Results for crystals of space group C2: band gap and effective electron mass

Calculations with GLLB-SC in GPAW were made for 14 crystals of space group C2, and the band gap and effective electron mass obtained from them are listed below. Relaxation of the crystal structures had been carried out earlier, with PBEsol. The column with the mean atomic mass did not come from the calculations but from the formulas.

\begin{tabular}{lrrr}
\hline
crystal & band gap (eV) & electron mass (mₑ) & mean atomic mass (u) \\
\hline
Si3CO8 & 9.88 & 0.562 & 18.69 \\
Si3GeO8 & 8.30 & 0.679 & 23.74 \\
SiGeO4 & 7.64 & 0.654 & 27.45 \\
TiGe2O6 & 7.00 & 1.369 & 32.12 \\
LiAgP2S6 & 2.49 & 1.831 & 36.91 \\
Hf3Si3N8 & 3.58 & 0.694 & 52.27 \\
GeSeS & 2.94 & 0.654 & 61.22 \\
Cd4P6ICl & 2.02 & 0.336 & 66.49 \\
ZrSnSe2S2 & 2.04 & 0.639 & 72.00 \\
BiSbS3 & 1.69 & 0.356 & 85.38 \\
ZnHgSnSe2S2 & 1.84 & 0.173 & 86.68 \\
TeSe5 & 0.63 & 0.098 & 87.08 \\
BiSbSe3 & 1.00 & 0.245 & 113.53 \\
BiSbTe3 & 0.35 & 0.517 & 142.71 \\
\hline
\end{tabular}

Among the crystals of the table, LiAgP2S6 had the largest effective electron mass, at 1.831 mₑ, and TeSe5 the smallest, at 0.098 mₑ. In most cases, a crystal with a larger effective electron mass than another had a lower mean atomic mass.

An exception was found in Hf3Si3N8 and Si3CO8. Although the effective electron mass was larger for Hf3Si3N8 (0.694 mₑ) than for Si3CO8 (0.562 mₑ), the mean atomic mass of Hf3Si3N8 was higher: 52.27 u against 18.69 u. The series BiSbS3 0.356 mₑ, BiSbSe3 0.245 mₑ, BiSbTe3 0.517 mₑ, in which one element moved down its group, showed no steady trend in the effective electron mass. Crystals that contain selenium, of which there were 5, had a mean effective electron mass of 0.362 mₑ, compared with 0.778 mₑ for all others.